# Lattice parameter a, Young's modulus and bulk modulus, computed for crystals of the NiAs type

This table lists lattice parameter a, Young's modulus and bulk modulus for 11 crystals of the NiAs type, all calculated with PBE in GPAW.

| crystal | a (Å) | Young's modulus (GPa) | bulk modulus (GPa) |
|---|---|---|---|
| MgTe | 4.23 | 54.6 | 46.68 |
| PdSi | 3.63 | 78.9 | 146.75 |
| InN | 3.29 | 90.8 | 149.43 |
| FeSe | 3.84 | 92.6 | 78.54 |
| YN | 3.40 | 219.2 | 147.11 |
| NbAs | 3.40 | 232.3 | 158.73 |
| TaAs | 3.38 | 254.8 | 172.33 |
| ScN | 3.13 | 272.6 | 190.24 |
| NbP | 3.31 | 273.1 | 185.15 |
| SiC | 2.88 | 386.0 | 245.69 |
| AlN | 2.86 | 424.3 | 242.18 |

Lattice parameter a and bulk modulus mostly pull in opposite directions in this table. One exception is TaAs against InN: TaAs has the larger lattice parameter a (3.38 Å versus 3.29 Å), but its bulk modulus is higher, 172.33 GPa versus 149.43 GPa. The range of lattice parameter a runs from 2.86 Å for AlN up to 4.23 Å for MgTe. Of the crystals listed, 4 contain nitrogen. Their lattice parameter a averages 3.17 Å, against 3.52 Å for the remaining ones.